Formation energy and mean nearest-neighbour distance for a set of crystals that contain antimony

Here are the formation energy and mean nearest-neighbour distance I calculated for 19 crystals that contain antimony, using PBEsol as implemented in VASP 6.6.1.

<table>
<tr><th>crystal</th><th>formation energy (eV/atom)</th><th>mean nearest-neighbour distance (Å)</th></tr>
<tr><td>BiSbAs2O8 (Pm)</td><td>−1.3466</td><td>1.78</td></tr>
<tr><td>Al12BiSb2As3P6 (P1)</td><td>−0.3471</td><td>2.42</td></tr>
<tr><td>Al2Ga2SbAs2P (Aem2)</td><td>−0.3048</td><td>2.44</td></tr>
<tr><td>Al5Sb3AsP (Cm)</td><td>−0.2345</td><td>2.49</td></tr>
<tr><td>TiNiSb (half-Heusler)</td><td>−0.5427</td><td>2.54</td></tr>
<tr><td>Ga4In2Sb4AsP (P3m1)</td><td>−0.1472</td><td>2.56</td></tr>
<tr><td>GaIn4Sb3P2 (Cm)</td><td>−0.1133</td><td>2.56</td></tr>
<tr><td>AlSb2P3 (P-6m2)</td><td>0.1477</td><td>2.56</td></tr>
<tr><td>Zn3SbAs (Pm-3m)</td><td>0.4291</td><td>2.59</td></tr>
<tr><td>Al2Ga3Sb4As (Imm2)</td><td>−0.1448</td><td>2.60</td></tr>
<tr><td>Al2GaIn3Sb3As3 (Cm)</td><td>−0.1161</td><td>2.61</td></tr>
<tr><td>Co3Ag3Sb2 (P4mm)</td><td>0.1491</td><td>2.63</td></tr>
<tr><td>Pd4Sb4TeSe3 (R3)</td><td>−0.4261</td><td>2.63</td></tr>
<tr><td>Al2Ga2InSb5 (C2)</td><td>−0.1036</td><td>2.67</td></tr>
<tr><td>Ge2BiSbSe5 (Cm)</td><td>−0.2410</td><td>2.67</td></tr>
<tr><td>BiSbSe3 (R3m)</td><td>0.0152</td><td>2.85</td></tr>
<tr><td>TaSb2 (I4/mcm)</td><td>−0.1153</td><td>2.89</td></tr>
<tr><td>ScSb (rock salt)</td><td>−0.9776</td><td>2.90</td></tr>
<tr><td>Ca4SbAs (I4mm)</td><td>−0.9243</td><td>3.05</td></tr>
</table>

In this set of crystals, knowing the mean nearest-neighbour distance tells you little about the formation energy. The mean nearest-neighbour distance ranges from 1.78 Å for BiSbAs2O8 up to 3.05 Å for Ca4SbAs. Although the mean nearest-neighbour distance of Zn3SbAs (2.59 Å) is close to that of Pd4Sb4TeSe3 (2.63 Å), the two crystals are quite far apart in formation energy, with 0.4291 eV/atom against −0.4261 eV/atom.

Whether all of these crystals can be made is not something these calculations can tell, and some of them exist only on paper so far.